We calculated the gap between filled and empty levels and change in volume per atom for 6 point defects in crystals that contain zinc using BEEF-vdW in VASP, and the results are gathered in the table.

| crystal | crystal structure | defect | gap between filled and empty levels (eV) | change in volume (%) |
|---|---|---|---|---|
| Cu2ZnSnS4 | I-4 | Ga-doped, cell of 40 atoms | 0.00 | 2.4 |
| ZnS | R3m | 20% Sb | 0.00 | 7.6 |
| ZnTe | zinc blende | Be-doped, cell of 32 atoms | 1.11 | −1.7 |
| ZnSiO3 | R-3 | In-doped, cell of 40 atoms | 0.00 | 4.0 |
| ZnO | wurtzite | Se-doped, cell of 36 atoms | 0.45 | 2.5 |
| ZnCu2GeS4 | I-42m | Si-doped, cell of 40 atoms | 0.49 | −0.8 |

By and large, the gap between filled and empty levels and the change in volume per atom move in opposite directions here: where the gap between filled and empty levels is larger, the change in volume per atom is usually smaller. A case that breaks the pattern is Se-doped ZnO. Its gap between filled and empty levels of 0.45 eV is larger than the 0.00 eV of Ga-doped Cu2ZnSnS4, and yet its change in volume per atom, at 2.5 %, is larger than the 2.4 % of Ga-doped Cu2ZnSnS4.